## Crystals that contain arsenic: formation energy and volume per atom

This table holds calculated formation energy and volume per atom for 14 crystals that contain arsenic. The method is PBEsol, and the program is VASP.

```
crystal           structure  formation energy (eV/atom)  volume per atom (Å³)
LaGdAs2O8             I-4m2                      −2.435                 14.21
NbAg2AsO6               R32                      −0.996                 13.75
SrPdAs             P6_3/mmc                      −0.958                 23.15
SrEuAg2As2            P-3m1                      −0.808                 23.25
LaAlAsP                P3m1                      −0.519                 27.93
Al2Ga5As6N               Cm                      −0.277                 20.93
Pd3As2Se2              C2/m                      −0.265                 18.25
In6As5P                  Cm                      −0.194                 27.77
Ga3In3SbAs2P3            Cm                      −0.168                 24.96
Ga4Sb3As               Amm2                      −0.143                 27.07
AlGa3As4N8             P3m1                      −0.023                 13.84
GaIn6As2P5             I4mm                      −0.019                 20.62
ZnAgAs         half-Heusler                       0.061                 18.96
SiSnAs2               I-42d                       0.091                 23.21
```

In this table, formation energy and volume per atom show no clear relation. The 4 entries that contain phosphorus average 25.32 Å³ in volume per atom, against 19.66 Å³ for all other entries. Volume per atom ranges from 13.75 Å³ for NbAg2AsO6 to 27.93 Å³ for LaAlAsP.